Computed values of mean nearest-neighbour distance and Debye temperature for crystals that contain nickel

This table records the mean nearest-neighbour distance and Debye temperature calculated for 9 crystals that contain nickel. MACE was used with MACE-MPA-0 throughout. Unlike the other columns, the mean atomic mass followed directly from the chemical formula.

| crystal | structure | mean nearest-neighbour distance (Å) | elastic Debye temperature (K) | mean atomic mass (u) |
|---|---|---|---|---|
| Mn2Fe2CoNiPt2 | Pm | 2.53 | 340 | 91.2 |
| NiIrSi4 | P4/mmm | 2.39 | 332 | 60.5 |
| NiPt3Si4 | Pm | 2.39 | 350 | 94.5 |
| Ni2SeS | R-3m | 2.39 | 343 | 57.1 |
| Ni3RuSi3Ge | R3 | 2.38 | 435 | 54.3 |
| Co2NiPt5Si8 | Cm | 2.34 | 386 | 86.0 |
| Co2Ni2RuSi10 | Imm2 | 2.34 | 426 | 41.1 |
| Ni6AsP2 | P-6 | 2.30 | 345 | 54.3 |
| FeCoNi2B4 | Pm | 1.95 | 657 | 34.4 |

In most cases, a larger mean nearest-neighbour distance went with a lower Debye temperature. The tendency did not hold for Ni3RuSi3Ge and Ni6AsP2. Ni3RuSi3Ge had a mean nearest-neighbour distance of 2.38 Å and a Debye temperature of 435 K, while Ni6AsP2 had 2.30 Å and 345 K, so the larger mean nearest-neighbour distance came with the higher Debye temperature.

Calculations of this kind did not show whether all of these crystals can be made, and some of them exist only on paper.